**Values of volume per atom and density for elemental crystals**

Each of the 6 elemental crystals below is given with its volume per atom and density. These were calculated with HSE03 in VASP.

```
crystal        volume per atom (Å³)  density (g/cm³)
C (diamond)                    5.58             3.57
Pt (fcc)                      15.02            21.57
Al (fcc)                      16.45             2.72
Ag (fcc)                      18.05             9.92
Si (P6_3/mmc)                 20.12             2.32
Mg (hcp)                      22.86             1.77
```

Most pairs of crystals follow one pattern. The one with the higher density has the smaller volume per atom. One exception is Pt against C. Pt has the higher density (21.57 g/cm³ against 3.57 g/cm³), but its volume per atom is larger: 15.02 Å³ against 5.58 Å³. The mean atomic mass of Pt is 195 u. That of C is 12 u. This difference makes Pt denser, even with its larger volume per atom. Density is mean atomic mass over volume per atom. Pt has the highest density in the table, 21.57 g/cm³. Mg has the lowest density, 1.77 g/cm³.